This table gives calculated density, mean nearest-neighbour distance and formation energy for 9 crystals that contain phosphorus. The method is MACE-MPA-0+D3(BJ), and the calculations were done in MACE 0.3.16. Unlike the other columns, the mean atomic mass needs no calculation. The formula fixes it.

| crystal | structure | mean atomic mass (u) | density (g/cm³) | mean nearest-neighbour distance (Å) | formation energy (eV/atom) |
|---|---|---|---|---|---|
| Al6SbAsP4 | Cm | 40.21 | 3.07 | 2.3833 | -0.456 |
| Al5GaAs4P2 | Cm | 47.19 | 3.59 | 2.3961 | -0.455 |
| Cs2AsPH4O8 | Pm | 31.48 | 3.43 | 1.4812 | -1.820 |
| ZnSnP2 | I-42d | 61.51 | 4.52 | 2.4124 | -0.172 |
| TaNb2P3 | Cm | 76.61 | 8.45 | 2.4864 | -1.042 |
| BaNaIn3P4 | P-43m | 69.85 | 4.01 | 2.6503 | -0.200 |
| Al3In3Sb2AsP3 | P31m | 69.73 | 4.51 | 2.5167 | -0.167 |
| Al2AsP | P-4m2 | 39.96 | 3.11 | 2.3876 | -0.500 |
| B4P3N | P-43m | 18.77 | 3.06 | 1.8172 | -0.300 |

As a rule here, the mean atomic mass is higher in crystals whose density is higher. Compare Cs2AsPH4O8 with Al6SbAsP4. With 3.43 g/cm³ against 3.07 g/cm³, Cs2AsPH4O8 has the higher density. Its mean atomic mass, however, is lower, at 31.48 u against 40.21 u. Al6SbAsP4 has the heavier atoms, yet it is the less dense of the two. The reason is that its atoms take up more room: 21.746 Å³ per atom against 15.221 Å³ for Cs2AsPH4O8. Taken as a group, the 5 crystals that contain arsenic have a mean density of 3.54 g/cm³. The remaining crystals have a mean of 5.01 g/cm³.